Calculated band gap, mean nearest-neighbour distance and density for crystals of space group F-43m

The table below holds calculated values of band gap, mean nearest-neighbour distance and density for 6 crystals of space group F-43m. All of them come from GFN1-xTB runs in tblite.

| crystal | band gap (eV) | mean nearest-neighbour distance (Å) | density (g/cm³) |
|---|---|---|---|
| GaW4Se8 | 0.0 | 2.449 | 9.214 |
| GaW4S8 | 0.0 | 2.356 | 7.580 |
| Si7SnC8 | 1.9 | 1.936 | 3.722 |
| HfSi4GeN8 | 1.8 | 1.933 | 5.705 |
| ZrSi4GeN8 | 2.0 | 1.928 | 4.715 |
| TiSi4GeN8 | 1.6 | 1.911 | 4.385 |

The series TiSi4GeN8 1.6 eV, ZrSi4GeN8 2.0 eV, HfSi4GeN8 1.8 eV replaces one element by the next member of its group, and the band gap changes direction along the way. In most pairs of crystals, the one with the larger band gap has the lower density. Compare HfSi4GeN8 with TiSi4GeN8: HfSi4GeN8 has the larger band gap (1.8 eV versus 1.6 eV) but the higher density (5.705 g/cm³ versus 4.385 g/cm³). The mean band gap is 1.8 eV for the 3 crystals that contain germanium and 0.6 eV for all others.